Ionisation energy, electron affinity, minimum direct gap and surface energy of films with (010) faces

Below, the table shows the ionisation energy, electron affinity, minimum direct gap and surface energy of 9 films with (010) faces, as we calculate them with LDA in Quantum ESPRESSO 7.5.

| crystal | crystal structure | film | ionisation energy (eV) | electron affinity (eV) | minimum direct gap (eV) | surface energy (J/m²) |
|---|---|---|---|---|---|---|
| ZnCd2SeS2(010) | Cm | 6.0 Å | 5.924 | 4.224 | 1.70 | 0.53 |
| SiGeN2O(010) | Cc | 8.4 Å | 6.847 | 4.516 | 2.35 | 2.08 |
| BaZn2As2(010) | Pnma | 6.3 Å | 4.253 | 3.740 | 0.63 | 0.78 |
| BiSeI(010) | Pnma | 8.4 Å | 6.054 | 4.435 | 1.67 | 0.41 |
| GaIn2AsP2(010) | Imm2 | 12.2 Å | 5.130 | 4.287 | 0.84 | 0.82 |
| Zn3Hg2Te4Se(010) | Imm2 | 4.3 Å | 5.047 | 3.958 | 1.09 | 0.31 |
| AlInCu2O4(010) | C2/m | 7.5 Å | 4.842 | 4.522 | 0.32 | 1.12 |
| V2O5(010) | Pmmn | 17.4 Å | 6.531 | 6.031 | 1.06 | 0.87 |
| Li2TaNbN4(010) | C2/m | 7.6 Å | 4.628 | 4.120 | 0.51 | 2.43 |

- At 6.031 eV, the electron affinity of V2O5(010) is the largest electron affinity in the table. The smallest electron affinity belongs to BaZn2As2(010), with 3.740 eV.
- Crystals with a higher ionisation energy tend to have a larger electron affinity as well.
- The trend breaks for ZnCd2SeS2(010) and AlInCu2O4(010). Although the ionisation energy of ZnCd2SeS2(010) is higher (5.924 eV, compared with 4.842 eV for AlInCu2O4(010)), the electron affinity of ZnCd2SeS2(010) is smaller (4.224 eV, compared with 4.522 eV).
- Taking the 3 crystals that contain oxygen as one group, we obtain a mean electron affinity of 5.023 eV. The other crystals give 4.127 eV.